Formation energy, basal-plane product of resistivity and mean free path and Drude plasma energy in a set of crystals of space group P4mm

Here are 7 crystals of space group P4mm. The columns show formation energy, basal-plane product of resistivity and mean free path and Drude plasma energy. These are calculated values. The method is r2SCAN, and the program is the unnamed code.

| crystal | formation energy (eV/atom) | basal-plane product of resistivity and mean free path (×10⁻¹⁶ Ω m²) | Drude plasma energy (eV) |
|---|---|---|---|
| HfTaV2Ge2 | -0.5685 | 16.1 | 3.42 |
| ZrTaV2Ge2 | -0.5926 | 15.4 | 3.43 |
| TiTaV2Ge2 | -0.5481 | 14.9 | 3.52 |
| NbCuRhRu | -0.2556 | 12.5 | 4.12 |
| TiAlCoCu | -0.3231 | 10.3 | 4.12 |
| CuRuMo2 | 0.2181 | 9.8 | 4.14 |
| AlRhRuW | -0.4974 | 7.6 | 6.02 |

The Drude plasma energy tends to follow the formation energy. Crystals whose formation energy is higher mostly have a Drude plasma energy that is higher. NbCuRhRu and AlRhRuW break this trend. NbCuRhRu has the higher formation energy of the two, -0.2556 eV/atom against -0.4974 eV/atom. Yet its Drude plasma energy is lower: 4.12 eV against 6.02 eV. One element moves down its group in TiTaV2Ge2 -0.5481 eV/atom, ZrTaV2Ge2 -0.5926 eV/atom, HfTaV2Ge2 -0.5685 eV/atom. The formation energy rises at some steps and falls at others. The top value of the formation energy belongs to CuRuMo2: 0.2181 eV/atom. The bottom value belongs to ZrTaV2Ge2: -0.5926 eV/atom. Averages help here. The 3 crystals that contain copper reach a mean formation energy of -0.1202 eV/atom. The rest give a mean of -0.5516 eV/atom.